Calculated change in volume per atom, distance to the site's neighbours and substitution energy of selenium-doped crystals

We report the calculated change in volume per atom, distance to the site's neighbours and substitution energy of 10 selenium-doped crystals. All values come from SevenNet-l3i5 runs in SevenNet.

```
crystal      crystal structure                      defect  change in volume (%)  mean distance to neighbours (Å)  substitution energy (eV)
GaInP2                    C2/m  Se-doped, cell of 36 atoms                  6.74                            2.862                     -1.69
InSb               zinc blende  Se-doped, cell of 32 atoms                 -0.64                            2.846                     -0.80
Cd3HgTe4                   R3m  Se-doped, cell of 32 atoms                 -1.08                            2.742                     -0.20
ScAl2P3                  P-6m2  Se-doped, cell of 24 atoms                  0.90                            2.662                     -0.89
Al3In2SbAs4                R3m  Se-doped, cell of 30 atoms                  0.14                            2.624                     -0.22
MgZn2Cd2S5                 R3m  Se-doped, cell of 40 atoms                  0.78                            2.527                      0.39
Ga6PN5                      Cm  Se-doped, cell of 24 atoms                  7.37                            2.408                      1.40
K2PtCl4                 P4/mmm  Se-doped, cell of 28 atoms                  0.91                            2.356                      1.81
B3BiSbAs                  P3m1  Se-doped, cell of 24 atoms                  0.25                            2.207                     -0.09
AlB3As2P2                  R3m  Se-doped, cell of 32 atoms                  0.09                            2.171                     -0.08
```

Se-doped GaInP2 has the largest distance to the site's neighbours in the table at 2.862 Å, while Se-doped AlB3As2P2 has the smallest at 2.171 Å. Crystals with a higher substitution energy tend to have a smaller distance to the site's neighbours. Se-doped MgZn2Cd2S5 departs from this trend: its substitution energy of 0.39 eV exceeds the -0.09 eV of Se-doped B3BiSbAs, yet its distance to the site's neighbours of 2.527 Å is larger than the 2.207 Å of Se-doped B3BiSbAs. Averaged over the 3 crystals that contain indium, the distance to the site's neighbours is 2.777 Å. The remaining crystals average 2.439 Å. All defects are neutral, and their energies refer to atoms exchanged with the pure elements.